Results for films that contain oxygen: ionisation energy, band gap and mean nearest-neighbour distance

Below are ionisation energy, band gap and mean nearest-neighbour distance of 14 films that contain oxygen, all computed with PBE using the unnamed plane-wave code.

| crystal | crystal structure | film | ionisation energy (eV) | band gap (eV) | mean nearest-neighbour distance (Å) |
|---|---|---|---|---|---|
| Al2O3(10-11) | R-3c | 6.0 Å | 8.066 | 4.852 | 1.82 |
| HfO2(100) | P4_2/nmc | 9.0 Å | 5.032 | 3.079 | 2.06 |
| La2AlFeO6(11-20) | R-3 | 8.3 Å | 4.782 | 0.296 | 1.99 |
| SiGeO4(001) | P2_1 | 21.4 Å | 8.080 | 2.744 | 1.66 |
| TiO2(001) | P2_1/c | 10.0 Å | 7.618 | 2.730 | 1.84 |
| Zn3GeO4(11-20) | R3m | 5.1 Å | 5.753 | 1.389 | 1.90 |
| In3Cu5O4(100) | P2 | 4.5 Å | 4.248 | 0.446 | 1.94 |
| In2O3(100) | C2/m | 6.4 Å | 6.492 | 1.059 | 2.09 |
| BaSrO2(11-20) | R-3m | 5.7 Å | 2.624 | 0.923 | 2.55 |
| Ta2O5(100) | Cmmm | 7.7 Å | 6.454 | 2.611 | 1.90 |
| TaVO5(010) | P2_1/m | 7.5 Å | 6.678 | 1.681 | 1.77 |
| LaGaO3(11-20) | R-3c | 11.2 Å | 6.105 | 2.587 | 2.05 |
| Mg3ZnO4(11-20) | R-3m | 6.0 Å | 4.822 | 1.440 | 2.01 |
| MgZnCd2S2O2(110) | Amm2 | 7.0 Å | 5.628 | 1.466 | 2.07 |

Values of band gap run from 0.296 eV (La2AlFeO6(11-20)) up to 4.852 eV (Al2O3(10-11)). Where the band gap is larger, the ionisation energy is usually higher too. This does not hold for HfO2(100) and In2O3(100). Although HfO2(100) has the larger band gap (3.079 eV against 1.059 eV), its ionisation energy of 5.032 eV is lower than the 6.492 eV of In2O3(100).